Calculated values of volume per atom, maximum zone-centre phonon frequency without LO shift and minimum optical phonon frequency for crystals of three elements

The volume per atom, maximum zone-centre phonon frequency without LO shift and minimum optical phonon frequency of 9 crystals of three elements are listed in the table below. All values were calculated with LDA in CP2K 2026.2.

| crystal | structure | volume per atom (Å³) | max. phonon at Γ, no LO shift (cm⁻¹) | min. optical phonon at Γ (cm⁻¹) |
|---|---|---|---|---|
| AlBP2 | P3m1 | 15.44 | 709 | 127.6 |
| La2SO2 | P-3m1 | 19.02 | 416 | 110.3 |
| Ca3PN | Pm-3m | 19.93 | 406 | 102.8 |
| ZnGeP2 | I-42d | 19.18 | 393 | 99.5 |
| Al3InAs4 | P-4m2 | 23.54 | 382 | 57.4 |
| Cd2PI | P3m1 | 30.18 | 304 | 27.8 |
| ZrMoS4 | P-6m2 | 18.72 | 428 | 26.0 |
| Al2SeS | P-3m1 | 22.36 | 481 | 23.2 |
| CdSiBi2 | P3m1 | 32.55 | 309 | 20.7 |

An inverse relation between minimum optical phonon frequency and volume per atom is seen: the crystals with a higher minimum optical phonon frequency mostly show a smaller volume per atom. Counter to the trend, Ca3PN shows a volume per atom of 19.93 Å³, which is larger than the 18.72 Å³ found for ZrMoS4, even though Ca3PN has the higher minimum optical phonon frequency (102.8 cm⁻¹ against 26.0 cm⁻¹). The 4 crystals that contain phosphorus have a mean minimum optical phonon frequency of 89.4 cm⁻¹, compared with 47.5 cm⁻¹ for the remaining crystals.